Calculated effective electron mass and minimum direct gap for crystals that contain zinc

Listed are 11 crystals that contain zinc with their effective electron mass and minimum direct gap, all calculated with revPBE as implemented in GPAW. The crystal structures were relaxed beforehand with PBE.

```json
[
  {"crystal": "ZnAl2O4 (spinel)", "electron mass (mₑ)": 0.3, "minimum direct gap (eV)": 3.90},
  {"crystal": "Zn2Be2SeS3 (P3m1)", "electron mass (mₑ)": 0.2, "minimum direct gap (eV)": 2.12},
  {"crystal": "ZnGa4HgS8 (C2)", "electron mass (mₑ)": 0.2, "minimum direct gap (eV)": 1.72},
  {"crystal": "Mg3Zn2CdS6 (P3m1)", "electron mass (mₑ)": 0.2, "minimum direct gap (eV)": 2.03},
  {"crystal": "MgZn3SeS3 (Pm)", "electron mass (mₑ)": 0.2, "minimum direct gap (eV)": 2.05},
  {"crystal": "Mg3Zn2CdSe6 (P3m1)", "electron mass (mₑ)": 0.1, "minimum direct gap (eV)": 1.34},
  {"crystal": "Zn2Cd2SeS3 (P3m1)", "electron mass (mₑ)": 0.1, "minimum direct gap (eV)": 1.20},
  {"crystal": "Mg3Zn2CdTe6 (P3m1)", "electron mass (mₑ)": 0.1, "minimum direct gap (eV)": 1.18},
  {"crystal": "Zn3CdSe2S2 (P3m1)", "electron mass (mₑ)": 0.1, "minimum direct gap (eV)": 0.81},
  {"crystal": "Zn6TeSe5 (P3m1)", "electron mass (mₑ)": 0.1, "minimum direct gap (eV)": 0.50},
  {"crystal": "Zn2Cd2TeSe3 (Pmm2)", "electron mass (mₑ)": 0.1, "minimum direct gap (eV)": 0.51}
]
```

ZnAl2O4 has the largest minimum direct gap in the table (3.90 eV), and Zn6TeSe5 has the smallest minimum direct gap (0.50 eV). Where the effective electron mass is larger, the minimum direct gap is mostly larger too.